We calculated the formation energy and mean nearest-neighbour distance of 13 crystals of space group Pm with r2SCAN+D3(BJ). The calculations were run in VASP. The results are in the table.

<table>
<tr><th>crystal</th><th>formation energy (eV/atom)</th><th>mean nearest-neighbour distance (Å)</th></tr>
<tr><td>CuSn5O6</td><td>-1.26</td><td>2.10</td></tr>
<tr><td>NbW3Se3S5</td><td>-0.78</td><td>2.45</td></tr>
<tr><td>HfW2MoSe4S4</td><td>-0.94</td><td>2.46</td></tr>
<tr><td>TiPt3Se7S</td><td>-0.64</td><td>2.47</td></tr>
<tr><td>ZrTiP2Cl2</td><td>-1.25</td><td>2.48</td></tr>
<tr><td>TaSnSeS3</td><td>-0.80</td><td>2.49</td></tr>
<tr><td>W3MoTe2Se5S</td><td>-0.54</td><td>2.53</td></tr>
<tr><td>HfPtTeSe3</td><td>-0.85</td><td>2.57</td></tr>
<tr><td>AlGa2In5Te3Se5</td><td>-0.55</td><td>2.61</td></tr>
<tr><td>Hf2Sn2Te4SeS3</td><td>-0.81</td><td>2.66</td></tr>
<tr><td>Hf2Sn2Te5S3</td><td>-0.74</td><td>2.68</td></tr>
<tr><td>Sn2TeSe2S</td><td>-0.38</td><td>2.69</td></tr>
<tr><td>VWMo2Te8</td><td>-0.26</td><td>2.71</td></tr>
</table>

In most cases, a larger mean nearest-neighbour distance goes with a higher formation energy. There may be exceptions. HfPtTeSe3 and TiPt3Se7S go against this trend. The mean nearest-neighbour distance of HfPtTeSe3 is larger (2.57 Å against 2.47 Å). But its formation energy is lower (-0.85 eV/atom against -0.64 eV/atom). Compare TiPt3Se7S and ZrTiP2Cl2. Their mean nearest-neighbour distance is nearly equal, at 2.47 Å and 2.48 Å. Their formation energy differs clearly, at -0.64 eV/atom and -1.25 eV/atom. The largest mean nearest-neighbour distance belongs to VWMo2Te8, with 2.71 Å. The smallest mean nearest-neighbour distance belongs to CuSn5O6, with 2.10 Å.